### Computed maximum atomic spin moments for crystals that contain palladium

This brief covers 9 crystals that contain palladium. Their maximum atomic spin moments, as listed in the table, were calculated with WC in FLEUR MaX-R8.1. The geometries were not optimised in these runs but taken from relaxations performed with PBEsol. The values of mean atomic mass derive from the composition, not from the calculations.

| crystal | structure | mean atomic mass (u) | max. spin moment of an atom (μB) |
|---|---|---|---|
| Co5Pd3 | C2/m | 76.7 | 1.881 |
| CoNiPd | P3m1 | 74.7 | 1.841 |
| CoPd | CsCl type | 82.7 | 1.961 |
| Ni2PdPt | C2/m | 104.7 | 0.792 |
| FePd | CsCl type | 81.1 | 3.015 |
| CoPdB | Fmmm | 58.7 | 0.958 |
| FeNi2Pd | P4/mmm | 69.9 | 2.995 |
| CoPd3Ge2 | Amm2 | 87.2 | 1.447 |
| VFeNi3Pd3 | P-4m2 | 75.3 | 3.123 |

Within this set, the mean atomic mass shows no consistent dependence on the maximum atomic spin moment. Among the crystals listed, VFeNi3Pd3 has the largest maximum atomic spin moment (3.123 μB) and Ni2PdPt the smallest (0.792 μB). Separating the table into the 3 crystals that contain iron and the rest gives mean values of maximum atomic spin moment of 3.044 μB and 1.480 μB, respectively.